Using VASP 6.6.1 at the PBE level, we have calculated the distance to the site's neighbours and maximum gap near the Fermi level of 9 point defects in crystals that contain oxygen, and the table below sets them side by side.

| crystal | crystal structure | defect | mean distance to neighbours (Å) | max. gap near the Fermi level (eV) |
|---|---|---|---|---|
| KNbO3 | R3m | 14.3% Sr | 2.803 | 1.73 |
| Ba2HfTiO6 | Fm-3m | 25% K | 2.917 | 2.49 |
| AlInCdO4 | Imma | P-doped, cell of 28 atoms | 2.432 | 0.33 |
| ZnSnO3 | R32 | Sb-doped, cell of 40 atoms | 2.056 | 0.77 |
| InGaZnO4 | R3m | Cd-doped, cell of 28 atoms | 2.170 | 0.86 |
| MgZnO2 | P3m1 | 12.5% Ga | 1.925 | 1.44 |
| LuTaO4 | P2/c | Nb-doped, cell of 24 atoms | 2.024 | 3.85 |
| Si3GeO8 | P2/m | 16.7% B | 1.960 | 3.13 |
| HfGeO4 | Cmmm | Bi-doped, cell of 24 atoms | 2.224 | 1.29 |

Of the crystals in the table, Ba2HfTiO6 with 25% K has the largest distance to the site's neighbours, 2.917 Å, and MgZnO2 with 12.5% Ga the smallest, 1.925 Å. For these crystals, knowing the distance to the site's neighbours tells us little about the maximum gap near the Fermi level, since the two are not clearly related here.

A similar distance to the site's neighbours does not guarantee a similar maximum gap near the Fermi level. For MgZnO2 with 12.5% Ga and Si3GeO8 with 16.7% B the distance to the site's neighbours is 1.925 Å and 1.960 Å, but the maximum gap near the Fermi level is 1.44 eV and 3.13 eV. Splitting the table into the 3 crystals that contain zinc and those that do not, we find mean values of the distance to the site's neighbours of 2.050 Å and 2.393 Å respectively.